## Density of states near the Fermi level and work function of films with (11-20) faces

These are calculated values, not measured ones: density of states near the Fermi level and work function for 6 films with (11-20) faces, computed with rev-vdW-DF2 using CP2K 2026.2.

```
crystal             crystal structure                    film  DOS within 0.2 eV of the Fermi level (states/eV per atom)  work function (eV)
Sc5In5Sb4N6(11-20)                  –  8 Å, Sb at the surface                                                        0.3                4.39
Al2CS(11-20)                     R-3m                   4.8 Å                                                        0.3                4.13
Hf3Nb2W5C5(11-20)                   –  8 Å, Nb at the surface                                                        0.6                3.95
HfN(11-20)                   wurtzite                   6.9 Å                                                        0.4                3.87
HfWC(11-20)                         –  8 Å, Hf at the surface                                                        0.7                3.74
Zr2Hf3W5C5(11-20)                   –  8 Å, Zr at the surface                                                        0.7                3.59
```

The work function and the density of states near the Fermi level tend to move in opposite directions in this table. Hf3Nb2W5C5(11-20) and HfN(11-20) go against this: the work function of Hf3Nb2W5C5(11-20) is larger (3.95 eV against 3.87 eV), yet its density of states near the Fermi level is higher (0.6 states/eV per atom against 0.4 states/eV per atom).